### Crystals that contain copper: calculated volume per atom and density

The following table summarizes the volume per atom and density of 8 crystals that contain copper, as calculated with VASP at the PBE level.

```
crystal     structure  volume per atom (Å³)  density (g/cm³)
TiAl4Cu          Amm2                  15.2            3.999
NbAl8CuRh2       Cmmm                  18.0            4.441
CdCu3Se2S2       P3m1                  21.3            5.125
Al8Cu3Ir           C2                  15.2            5.452
Cu2Te            C2/c                  24.9            5.657
SrNiCuAs2       I-4m2                  18.7            6.387
Ba2Tl2CuO6       Cmce                  16.8            7.585
Ta2Al4CuPt       Cmmm                  15.9            9.511
```

When the density is compared with the volume per atom, no clear pattern emerges. For all crystals, the density in g/cm³ is given by 1.6605 times the ratio of the mean atomic mass, in u, to the volume per atom, in Å³. The lowest density is obtained for TiAl4Cu, with 3.999 g/cm³, and the highest for Ta2Al4CuPt, with 9.511 g/cm³.